## Computed values for crystals of space group Amm2: volume per atom, longitudinal speed of sound and Debye temperature

With PET-OMat-S+D3(BJ) in UPET, the volume per atom, longitudinal speed of sound and Debye temperature were calculated for 10 crystals of space group Amm2. The results are listed in the table.

| crystal | volume per atom (Å³) | longitudinal speed of sound (km/s) | elastic Debye temperature (K) |
|---|---|---|---|
| GaBAsN | 16.53 | 5.384 | 330.8 |
| InBAsN | 19.56 | 4.510 | 253.1 |
| Al4AsP3 | 20.85 | 7.230 | 485.8 |
| Si3Ge4Pb | 23.62 | 4.468 | 294.9 |
| Mg2CdHgSeS3 | 24.68 | 4.103 | 212.9 |
| ZnCd3Se3S | 26.20 | 3.782 | 201.7 |
| AlIn3Sb2P2 | 28.52 | 4.225 | 247.9 |
| In4SbAsP2 | 28.58 | 4.084 | 239.1 |
| AlGaIn2Sb3As | 30.16 | 3.929 | 227.1 |
| In2IBr | 33.79 | 2.354 | 130.9 |

The longitudinal speed of sound and the volume per atom tend to move in opposite directions. A higher longitudinal speed of sound is mostly found with a smaller volume per atom. Against this tendency, the volume per atom of In4SbAsP2 (28.58 Å³) is larger than that of ZnCd3Se3S (26.20 Å³), although In4SbAsP2 has a higher longitudinal speed of sound (4.084 km/s against 3.782 km/s). A mean volume per atom of 28.12 Å³ is obtained for the 5 crystals that contain indium. The remaining crystals give 22.38 Å³. At the top of the range in volume per atom stands In2IBr, with 33.79 Å³. At the bottom stands GaBAsN, with 16.53 Å³.